Calculations with SevenNet-l3i5 in SevenNet 0.13.0 yield the bulk modulus and maximum zone-centre phonon frequency without LO shift for 7 crystals that contain oxygen. These values make up the table.

```
crystal     structure  bulk modulus (GPa)  max. phonon at Γ, no LO shift (cm⁻¹)
BaSr2Hf3O9      P-3m1                 162                                 806.8
ZrSiO4           Cmmm                 247                                 791.4
BaSr2Ti3O9      P-3m1                 164                                 764.5
Ba2TiSnO6       Fm-3m                 150                                 726.8
AlInCdO4         Imma                 147                                 634.8
Zn4AlInO7    P6_3/mmc                 146                                 628.2
In4TeSeO4        Cmmm                  75                                 526.8
```

The bulk modulus ranges from 75 GPa for In4TeSeO4 to 247 GPa for ZrSiO4. The bulk modulus and the maximum zone-centre phonon frequency without LO shift mostly rise together in this table. The tendency does not hold for ZrSiO4 and BaSr2Hf3O9. Although the bulk modulus is higher for ZrSiO4, at 247 GPa compared with 162 GPa, its maximum zone-centre phonon frequency without LO shift of 791.4 cm⁻¹ is lower than the 806.8 cm⁻¹ of BaSr2Hf3O9. Of the crystals in the table, 3 contain indium. Their bulk modulus averages 123 GPa, against 181 GPa for the others.